**Computed band gap, electron affinity and ionisation energy for films with (11-20) faces**

We calculated the band gap, electron affinity and ionisation energy of 15 films with (11-20) faces with PBE as implemented in VASP, and the table that follows reports the values obtained.

```
crystal            crystal structure              film  band gap (eV)  electron affinity (eV)  ionisation energy (eV)
Y2SO2(11-20)                   P-3m1             7.6 Å            2.6                    1.97                   4.567
ScAlInN3(11-20)                 P3m1             6.3 Å            0.2                    4.32                   4.493
ZnS(11-20)                  wurtzite             3.8 Å            3.1                    3.19                   6.307
ZnPtAs2(11-20)                   R3m             4.1 Å            0.6                    4.28                   4.854
CdTe(11-20)                 wurtzite            11.7 Å            1.4                    3.97                   5.374
Mg2AsI(11-20)                    R3m             4.4 Å            1.9                    3.34                   5.230
MgZnO2(11-20)                   P3m1             9.9 Å            2.0                    3.73                   5.768
Ga2InBiAs2(11-20)               P3m1             6.4 Å            0.3                    4.38                   4.699
SiGe(11-20)                    P-3m1  11.9 Å, H-capped            0.9                    3.53                   4.463
GaSb(11-20)                 wurtzite             6.6 Å            0.6                    4.36                   4.926
Al3InP4(11-20)                  P3m1             9.9 Å            1.6                    3.90                   5.527
GeSn4Te4Se(11-20)                R3m             8.8 Å            0.6                    3.99                   4.613
SiGe3(11-20)                     R3m   8.0 Å, H-capped            1.1                    3.40                   4.530
AlBiO3(11-20)                    R3c             5.4 Å            2.5                    2.64                   5.094
Y4CdAs4S(11-20)                  R3m             4.5 Å            0.9                    3.98                   4.874
```

On the whole, the band gap is smaller where the electron affinity is larger, even if not every pair of crystals follows this pattern. Not all crystals follow the trend, as CdTe(11-20) and SiGe(11-20) show. The electron affinity is larger for CdTe(11-20) (3.97 eV versus 3.53 eV), but the band gap of CdTe(11-20), 1.4 eV, is larger than that of SiGe(11-20), 0.9 eV. The mean band gap amounts to 2.4 eV among the 3 crystals that contain oxygen and to 1.1 eV among the remaining ones. The calculated band gap reaches its largest value for ZnS(11-20), namely 3.1 eV, and its smallest for ScAlInN3(11-20), namely 0.2 eV.